The band gap and effective electron mass of crystals that contain caesium

Calculations with LAK in VASP 6.6.1 gave the band gap and effective electron mass of 16 crystals that contain caesium. The table below shows the results. The crystal structures had been relaxed with r2SCAN before these calculations. The mean atomic mass is not a calculated result. It follows from the chemical formula.

| crystal | structure | mean atomic mass (u) | band gap (eV) | electron mass (mₑ) |
|---|---|---|---|---|
| CsK3P2O6F2 | Pmn2_1 | 31.9 | 4.89 | 0.504 |
| CsKPO3F | Pnma | 38.6 | 5.30 | 0.467 |
| CsRb2ScF6 | I4/m | 46.3 | 6.53 | 0.511 |
| CsRbBr2O6 | R3m | 47.4 | 4.49 | 0.815 |
| Cs2PO3F | Pnma | 52.0 | 5.12 | 0.446 |
| CsAuC2N2 | R-3 | 63.7 | 3.66 | 0.724 |
| CsCuCl2 | P4/nmm | 66.8 | 2.09 | 0.345 |
| CsScTl2F6 | I4/m | 70.1 | 4.44 | 0.532 |
| Cs2RbAsBr6 | Fm-3m | 90.6 | 3.23 | 0.511 |
| Cs2GeSnBr6 | P4/mmm | 93.7 | 0.33 | 0.146 |
| CsYSe2 | R-3m | 94.9 | 2.35 | 0.478 |
| CsLaSe2 | R-3m | 107.4 | 2.62 | 0.556 |
| CsRbSnI5Br | Imm2 | 116.8 | 0.68 | 0.266 |
| CsGeI3 | P4/mbm | 117.2 | 0.53 | 0.095 |
| Cs3SbAsI9 | P3m1 | 124.1 | 1.58 | 0.272 |
| CsSnI3 | P4/mbm | 126.5 | 0.69 | 0.125 |

The effective electron mass and the band gap tend to rise together. A larger effective electron mass usually goes with a larger band gap. CsLaSe2 goes against this tendency when set beside CsKPO3F. Its effective electron mass is larger (0.556 mₑ against 0.467 mₑ). Its band gap is smaller (2.62 eV against 5.30 eV). The table holds 4 crystals that contain iodine. The mean effective electron mass is 0.190 mₑ for these and 0.503 mₑ for the rest.